# Change in volume per atom and distance to the site's neighbours of point defects in crystals that contain mercury

Here you find calculated change in volume per atom and distance to the site's neighbours for 11 point defects in crystals that contain mercury. The method is r2SCAN, and the program is VASP.

```
crystal     crystal structure                      defect  change in volume (%)  mean distance to neighbours (Å)
CdHg2Te2Se               P3m1  Br-doped, cell of 24 atoms                  2.88                            3.066
TaHg3              Cu3Au type                    8.33% Pb                  1.58                            3.090
Hg2TeS                    R3m  As-doped, cell of 28 atoms                 -1.94                            2.558
CdHg3Te4                P-43m  Li-doped, cell of 32 atoms                 -1.60                            2.729
Cd4Hg2SeS5               P3m1  Bi-doped, cell of 36 atoms                  2.11                            2.806
ZnHgTeSe                  R3m  In-doped, cell of 28 atoms                  0.97                            2.701
CdHgTeSe                 Pmm2                      25% Br                  1.87                            3.046
HgS               zinc blende  Si-doped, cell of 54 atoms                  0.17                            2.172
HgZnTe2                 I-42d  Bi-doped, cell of 32 atoms                  0.35                            2.759
Zn2HgSeS2                P3m1  Au-doped, cell of 36 atoms                 -1.50                            2.545
MgHgSe2                   R3m  Br-doped, cell of 28 atoms                  2.43                            2.927
```

The distance to the site's neighbours is largest for TaHg3 with 8.33% Pb (3.090 Å) and smallest for Si-doped HgS (2.172 Å). Crystals with a larger change in volume per atom tend to have a larger distance to the site's neighbours as well. The trend is not strict. For Br-doped MgHgSe2 the change in volume per atom is 2.43 %, for TaHg3 with 8.33% Pb it is 1.58 %. So Br-doped MgHgSe2 has the larger change in volume per atom. But the distance to the site's neighbours of Br-doped MgHgSe2 (2.927 Å) is smaller than that of TaHg3 with 8.33% Pb (3.090 Å). Compare Si-doped HgS with As-doped Hg2TeS as well. The change in volume per atom is 0.17 % for Si-doped HgS and -1.94 % for As-doped Hg2TeS. So Si-doped HgS has the larger change in volume per atom. But the distance to the site's neighbours of Si-doped HgS (2.172 Å) is smaller than that of As-doped Hg2TeS (2.558 Å). This is a further exception. Group the crystals by whether they contain sulfur. The 4 that do have a mean distance to the site's neighbours of 2.520 Å. Those that do not have a mean of 2.903 Å.